Listed here are 13 crystals of space group R-3m that contain nitrogen together with their band gap, maximum zone-centre phonon frequency without LO shift, density and mean nearest-neighbour distance, each obtained from a PBEsol calculation in GPAW.

| crystal | band gap (eV) | max. phonon at Γ, no LO shift (cm⁻¹) | density (g/cm³) | mean nearest-neighbour distance (Å) |
|---|---|---|---|---|
| Ca2NCl | 2.249 | 430.8 | 2.90 | 2.55 |
| BaZrN2 | 0.000 | 561.4 | 6.84 | 2.40 |
| ZrCdN2 | 1.678 | 585.9 | 7.65 | 2.27 |
| ScInN2 | 1.829 | 578.6 | 6.60 | 2.26 |
| ZrVN2 | 0.000 | 578.3 | 6.98 | 2.14 |
| MgGeN2 | 2.368 | 677.3 | 5.48 | 2.08 |
| ZnSiN2 | 2.219 | 721.9 | 5.89 | 1.99 |
| SrCN2 | 3.183 | 2030.9 | 3.13 | 1.58 |
| SnCN2 | 0.344 | 1881.1 | 4.17 | 1.56 |
| CaCN2 | 3.527 | 2059.2 | 2.32 | 1.54 |
| CdCN2 | 2.269 | 2028.0 | 4.89 | 1.51 |
| NaN3 | 4.019 | 2198.2 | 1.87 | 1.51 |
| MgCN2 | 3.672 | 2126.3 | 2.46 | 1.47 |

Where the density is higher, the band gap is mostly smaller. ZnSiN2 goes against this trend. Its density is higher than that of SnCN2, 5.89 g/cm³ against 4.17 g/cm³. Yet its band gap is larger, 2.219 eV against 0.344 eV. The tendency is broken again by ZrCdN2 and BaZrN2. With 7.65 g/cm³, the density of ZrCdN2 is higher than the 6.84 g/cm³ of BaZrN2, whereas its band gap is larger, at 1.678 eV compared with 0.000 eV. For MgCN2 3.672 eV, CaCN2 3.527 eV, SrCN2 3.183 eV, where a single element moves down its group, the band gap falls from each crystal to the next. The 3 crystals that contain zirconium have a mean band gap of 0.559 eV, and the others one of 2.568 eV.